**Computed minimum direct gap, volume per atom and effective hole mass of crystals that contain gallium**

For 6 crystals that contain gallium we calculated the minimum direct gap, volume per atom and effective hole mass with PBE+D3(BJ) in CP2K 2026.2, and the table collects the results.

<table>
<tr><th>crystal</th><th>structure</th><th>minimum direct gap (eV)</th><th>volume per atom (Å³)</th><th>hole mass (mₑ)</th></tr>
<tr><td>AlGa2InO6</td><td>R3</td><td>2.5</td><td>10.3</td><td>1.7</td></tr>
<tr><td>GaInCdO4</td><td>R3m</td><td>0.6</td><td>13.2</td><td>0.8</td></tr>
<tr><td>GaB5Sb3N3</td><td>C2</td><td>0.8</td><td>18.4</td><td>0.3</td></tr>
<tr><td>GaCu2BSe4</td><td>I-4</td><td>0.9</td><td>19.4</td><td>0.3</td></tr>
<tr><td>AlGa2P3</td><td>I-4m2</td><td>1.8</td><td>20.3</td><td>0.3</td></tr>
<tr><td>AlGa2InAs4</td><td>P-4m2</td><td>0.3</td><td>24.4</td><td>0.1</td></tr>
</table>

The volume per atom spans from 10.3 Å³ for AlGa2InO6 up to 24.4 Å³ for AlGa2InAs4. The volume per atom and the effective hole mass mostly pull in opposite directions here. Where the volume per atom is larger, the effective hole mass is usually smaller.